# Overview of crystals that contain oxygen with calculated density and volume per atom

We calculate the density and volume per atom of 16 crystals that contain oxygen with PBEsol+U, using VASP 6.6.1, and collect the values in the table below. The mean atomic mass in the table follows from the formula and is not a calculated result.

| crystal | structure | density (g/cm³) | mean atomic mass (u) | volume per atom (Å³) |
|---|---|---|---|---|
| MgCO3 | R-3c | 3.0 | 16.86 | 9.3 |
| MnCO3 | R-3c | 3.7 | 22.99 | 10.2 |
| AlFeO3 | R32 | 4.7 | 26.16 | 9.2 |
| Mg3Cu2O5 | I4/mmm | 5.1 | 28.00 | 9.1 |
| ZnAl4CdO8 | F-43m | 4.9 | 29.55 | 10.0 |
| Cu2GeO4 | I-42m | 5.5 | 37.67 | 11.4 |
| TiSnO4 | I4_1md | 5.5 | 38.43 | 11.5 |
| LuYAl2O6 | P4/mmm | 7.0 | 41.38 | 9.8 |
| ZrHfTiGeO8 | P222 | 6.9 | 43.18 | 10.3 |
| HfVSn2O8 | Immm | 7.0 | 49.57 | 11.7 |
| TaNbO5 | Pmc2_1 | 4.9 | 50.55 | 17.3 |
| SrSnO3 | I4/mcm | 6.4 | 50.87 | 13.3 |
| ZnCdO2 | P4/mmm | 7.7 | 52.45 | 11.3 |
| HfSn3O8 | Cmmm | 7.5 | 55.22 | 12.3 |
| MnPbO3 | P6_3/mmc | 8.2 | 62.03 | 12.5 |
| ZrHf3O8 | P-42m | 9.6 | 62.89 | 10.9 |

- The table shows a tendency for the density to increase along with the mean atomic mass.
- The tendency does not hold between TaNbO5 and Cu2GeO4: the mean atomic mass is 50.55 u for TaNbO5 and 37.67 u for Cu2GeO4, but the density is 4.9 g/cm³ for TaNbO5 and 5.5 g/cm³ for Cu2GeO4, so TaNbO5 has the lower density.
- Although TaNbO5 has the heavier atoms, it has the lower density. The reason is the volume per atom: 17.3 Å³ for TaNbO5 against 11.4 Å³ for Cu2GeO4. The extra room more than offsets the extra mass.
- Another exception involves SrSnO3 and LuYAl2O6. The mean atomic mass of SrSnO3 is higher than that of LuYAl2O6, at 50.87 u versus 41.38 u, but its density of 6.4 g/cm³ is lower than the 7.0 g/cm³ of LuYAl2O6.
- The atoms of SrSnO3 are heavier on average, yet SrSnO3 is less dense than LuYAl2O6. They take up more room, 13.3 Å³ per atom against 9.8 Å³, and since density is the mean atomic mass divided by the volume per atom, this accounts for the difference.
- Averaged over the 4 crystals that contain hafnium, the density is 7.8 g/cm³, compared with 5.5 g/cm³ for the rest.